## A table of electron affinity, ionisation energy and band gap for single layers

What the table holds is the electron affinity, ionisation energy and band gap of 6 single layers, and every value comes from an r2SCAN calculation run in GPAW. Just so it's clear where the structures come from, they had been relaxed with PBE beforehand, not with the method used for these values.

| crystal | electron affinity (eV) | ionisation energy (eV) | band gap (eV) |
|---|---|---|---|
| SnO2 | 5.6 | 8.75 | 3.148 |
| CuAuCl2O4 | 6.1 | 7.13 | 1.008 |
| ZrHf2S6 | 5.2 | 6.76 | 1.593 |
| GaS | 3.8 | 6.55 | 2.800 |
| Hf2TeSeS2 | 4.9 | 5.20 | 0.344 |
| CdO | 4.0 | 4.31 | 0.302 |

Of all the crystals here, SnO2 gives the largest band gap, 3.148 eV, and CdO the smallest band gap, 0.302 eV. Broadly, crystals with a higher ionisation energy also have a larger band gap, though not every pair follows this. Not every pair fits. With 7.13 eV, CuAuCl2O4 has a higher ionisation energy than GaS (6.55 eV), and still its band gap of 1.008 eV is smaller than that of GaS, 2.800 eV.